## Computed transverse speed of sound, elastic constant C12 and minimum optical phonon frequency of crystals that contain platinum

Given below: transverse speed of sound, elastic constant C12 and minimum optical phonon frequency of 15 crystals that contain platinum. All values were calculated with PET-OMAD-S, using UPET.

| crystal | transverse speed of sound (km/s) | C12 (GPa) | min. optical phonon at Γ (cm⁻¹) |
|---|---|---|---|
| TiPtSi (half-Heusler) | 2.75 | 147 | 254.4 |
| PtAs2 (Pa-3) | 2.69 | 77 | 98.6 |
| Nb6AlPt (Pm-3) | 2.58 | 100 | 102.3 |
| Al4Pt (I4/mmm) | 2.51 | 79 | 74.9 |
| ZrPtSi (half-Heusler) | 2.51 | 122 | 211.2 |
| TiPtSn (half-Heusler) | 2.31 | 113 | 184.3 |
| YPtBi (half-Heusler) | 2.01 | 63 | 112.6 |
| YPtAs (half-Heusler) | 1.99 | 91 | 120.4 |
| Pt5Mo (P-62m) | 1.99 | 228 | 75.1 |
| LuScPt2Bi2 (R3m) | 1.91 | 69 | 57.7 |
| Pd5Pt3 (R-3m) | 1.81 | 195 | 100.9 |
| LaGa3Pt (I4mm) | 1.80 | 68 | 60.4 |
| PdPtPbSb (P3m1) | 1.55 | 95 | 79.9 |
| InPt2 (cubic Laves) | 1.49 | 154 | −88.9 |
| AgPtBi2 (P-3m1) | 1.38 | 68 | 72.3 |

Minimum optical phonon frequency and elastic constant C12 appear unrelated in these data.

In the table of phonon frequencies, a negative value stands for an imaginary frequency. Such a mode indicates that the structure, as given, is not stable.